The following values of density of states near the Fermi level and mean nearest-neighbour distance were obtained by calculation for 19 films that contain platinum. All calculations used PBE as implemented in GPAW 26.7.0.

<table>
<tr><th>crystal</th><th>crystal structure</th><th>film</th><th>DOS within 0.2 eV of the Fermi level (states/eV per atom)</th><th>mean nearest-neighbour distance (Å)</th></tr>
<tr><td>AuPt2(111)</td><td>–</td><td>7 Å, Pt at the surface</td><td>1.4</td><td>2.8786</td></tr>
<tr><td>BaPtSb(11-20)</td><td>P-6m2</td><td>4.6 Å</td><td>0.9</td><td>2.8478</td></tr>
<tr><td>ScPt3(111)</td><td>Cu3Au type</td><td>4.6 Å</td><td>1.2</td><td>2.7646</td></tr>
<tr><td>Ti2AuPt(100)</td><td>–</td><td>9 Å, Au at the surface</td><td>1.3</td><td>2.7389</td></tr>
<tr><td>Zr2NiPt(001)</td><td>–</td><td>8 Å, Pt at the surface</td><td>0.9</td><td>2.6734</td></tr>
<tr><td>CuPt(110)</td><td>P4/mmm</td><td>5.9 Å</td><td>1.0</td><td>2.6435</td></tr>
<tr><td>ZnGa8Pt(010)</td><td>C222</td><td>5.8 Å</td><td>0.4</td><td>2.6019</td></tr>
<tr><td>Cu2PdPt(010)</td><td>C2/m</td><td>8.2 Å</td><td>0.8</td><td>2.5975</td></tr>
<tr><td>MnGaFePt(110)</td><td>F-43m</td><td>4.2 Å</td><td>1.3</td><td>2.5903</td></tr>
<tr><td>Ti2NiPt(100)</td><td>–</td><td>9 Å, Ni at the surface</td><td>1.3</td><td>2.5657</td></tr>
<tr><td>LaPt2Si2(100)</td><td>P4/nmm</td><td>4.3 Å</td><td>0.7</td><td>2.5454</td></tr>
<tr><td>HfPtSi2(010)</td><td>Pmc2_1</td><td>6.8 Å</td><td>0.7</td><td>2.5206</td></tr>
<tr><td>Al6CuPt2(10-10)</td><td>P-3m1</td><td>14.3 Å</td><td>0.4</td><td>2.5104</td></tr>
<tr><td>PtSi(010)</td><td>Pnma</td><td>3.6 Å</td><td>0.6</td><td>2.4574</td></tr>
<tr><td>Pt4SiGe(010)</td><td>C2/m</td><td>8.0 Å</td><td>0.5</td><td>2.4386</td></tr>
<tr><td>AlCuPt(010)</td><td>Ima2</td><td>9.8 Å</td><td>0.3</td><td>2.4343</td></tr>
<tr><td>PdPtSiGe(010)</td><td>Pmc2_1</td><td>6.2 Å</td><td>0.5</td><td>2.4059</td></tr>
<tr><td>PtIrSiGe(010)</td><td>P2_1/m</td><td>3.7 Å</td><td>0.5</td><td>2.3782</td></tr>
<tr><td>CoPtW2P2(100)</td><td>Pmn2_1</td><td>7.9 Å</td><td>0.8</td><td>2.3341</td></tr>
</table>

Among these crystals the mean nearest-neighbour distance is largest for AuPt2(111) (2.8786 Å) and smallest for CoPtW2P2(100) (2.3341 Å). A higher density of states near the Fermi level mostly goes together with a larger mean nearest-neighbour distance in this table. One departure from this concerns CoPtW2P2(100) and ZnGa8Pt(010). Although the density of states near the Fermi level of CoPtW2P2(100) is higher, at 0.8 states/eV per atom against 0.4 states/eV per atom, its mean nearest-neighbour distance is smaller, at 2.3341 Å against 2.6019 Å.